## Surface energy, ionisation energy and minimum direct gap calculated for films with (010) faces

Calculated values of the surface energy, ionisation energy and minimum direct gap for 16 films with (010) faces are summarized below. The calculations used PBEsol as implemented in GPAW.

| crystal | crystal structure | film | surface energy (J/m²) | ionisation energy (eV) | minimum direct gap (eV) |
|---|---|---|---|---|---|
| Rb4PdPtC4(010) | C2/m | 5.3 Å | 0.24 | 1.435 | 0.8 |
| SrCa3O4(010) | C2/m | 5.2 Å | 1.61 | 3.186 | 1.4 |
| ZrO2(010) | P2_1/c | 10.4 Å | 2.47 | 3.584 | 2.1 |
| ZrS2(010) | P2_1/c | 9.5 Å | 1.07 | 4.144 | 1.0 |
| Ge3SnTe4(010) | Cm | 10.6 Å | 0.39 | 4.622 | 0.5 |
| MgGeAs2(010) | Pna2_1 | 8.4 Å | 0.54 | 5.243 | 1.3 |
| Al2In3SbP4(010) | Cm | 6.2 Å | 0.73 | 5.286 | 0.7 |
| Na2Ag3Cl5(010) | C2/m | 7.9 Å | 0.28 | 5.294 | 1.9 |
| Ga5AsP4(010) | Cm | 3.9 Å | 0.71 | 5.452 | 2.0 |
| Al2InAs2P(010) | Cm | 4.1 Å | 0.63 | 5.583 | 1.9 |
| ZnCd3Se3S(010) | Cm | 10.4 Å | 0.28 | 5.785 | 1.5 |
| MgZn3O4(010) | Cm | 4.9 Å | 1.19 | 5.842 | 1.9 |
| BaCl2(010) | Pnma | 9.3 Å | 0.29 | 6.670 | 5.0 |
| SrF2(010) | Pnma | 7.5 Å | 0.58 | 7.290 | 6.2 |
| TiO2(010) | Pbca | 13.8 Å | 1.05 | 7.793 | 2.3 |
| CaF2(010) | Pnma | 3.6 Å | 0.32 | 9.228 | 7.7 |

As a rule, though not without exceptions, the crystals with the higher ionisation energies also show the larger minimum direct gaps. An example that departs from the trend is ZnCd3Se3S(010). Its ionisation energy of 5.785 eV lies above the 3.584 eV of ZrO2(010), yet its minimum direct gap is smaller: 1.5 eV against 2.1 eV. Of all entries, CaF2(010) shows the highest ionisation energy and Rb4PdPtC4(010) the lowest, at 9.228 eV and 1.435 eV respectively.